### Computed density and formation energy of crystals that contain cadmium

The data cover 16 crystals that contain cadmium. Their density and formation energy were computed in VASP 6.6.1 at the PBEsol level. The mean atomic mass was taken from the formula, not from the calculations.

```
crystal       structure  mean atomic mass (u)  density (g/cm³)  formation energy (eV/atom)
Zn4CdCoAu2         R-3m                   103           11.615                       -0.06
LaCdCuAu          F-43m                   128           10.114                       -0.37
HgCdTe2          P4/mmm                   142            8.703                       -0.16
BeCd5               R32                    95            8.358                        0.23
CdHg6Te4Se3         R3m                   147            7.626                       -0.19
MgCd2Pb        P6_3/mmc                   114            7.267                        0.13
CdSn2TeSe2         C2/c                   106            6.590                       -0.38
MgCdO2             R-3m                    42            6.258                       -1.90
MgCd4O5             I-4                    55            6.015                       -1.35
Cd2PbSe3           P3m1                   111            5.910                       -0.44
CdBr2          fluorite                    91            5.574                       -0.71
Cd4TeSeS2           I-4                    90            5.383                       -0.53
In2CdF4          I4/mmm                    60            5.378                       -1.76
Y2CdSe4          spinel                    87            5.132                       -1.50
CdP2O6             C2/m                    30            4.918                       -1.79
MgZnCd2Se2S2       P3m1                    67            4.549                       -0.79
```

The highest formation energy in the table belongs to BeCd5, at 0.23 eV/atom. The lowest belongs to MgCdO2, at -1.90 eV/atom. As a rule, a higher mean atomic mass comes with a higher formation energy. The trend is clear but not strict. LaCdCuAu and BeCd5 go against this tendency. LaCdCuAu has the higher mean atomic mass of the two (128 u against 95 u). Yet its formation energy is lower (-0.37 eV/atom against 0.23 eV/atom). The 3 crystals that contain oxygen have a mean formation energy of -1.68 eV/atom. The other crystals have a mean of -0.50 eV/atom.